# Values of formation energy, mean nearest-neighbour distance and density obtained for crystals of space group P6_3/mmc

The following table contains the formation energy, mean nearest-neighbour distance and density of 12 crystals of space group P6_3/mmc. These values were obtained by calculation with r2SCAN, run in VASP.

```
crystal	formation energy (eV/atom)	mean nearest-neighbour distance (Å)	density (g/cm³)
YOs2	-0.372	2.768	14.53
Hf3AlC2	-0.962	2.377	10.69
YRu2	-0.337	2.759	9.13
LaAuO2	-2.425	2.114	7.89
Hf2Al3C4	-0.696	2.092	7.68
Li2HgPb	-0.268	2.895	7.52
LiIn3	-0.187	3.160	6.30
ScInCd2O5	-2.025	2.154	5.92
V3AlC2	-0.649	2.132	5.18
SrTiO3	-3.450	2.088	4.92
RbNbBr3	-1.372	2.876	4.60
LiAl3	-0.073	2.814	2.29
```

- A larger mean nearest-neighbour distance was usually found in the crystals whose formation energy was higher.
- Compared with RbNbBr3, YRu2 had a higher formation energy, -0.337 eV/atom against -1.372 eV/atom, and yet a smaller mean nearest-neighbour distance, 2.759 Å against 2.876 Å, contrary to the tendency.
- A mean formation energy of -2.633 eV/atom was found for the 3 crystals that contain oxygen, against -0.546 eV/atom for the rest.
- No crystal in the table exceeded LiAl3 in formation energy (-0.073 eV/atom), and none fell below SrTiO3 (-3.450 eV/atom).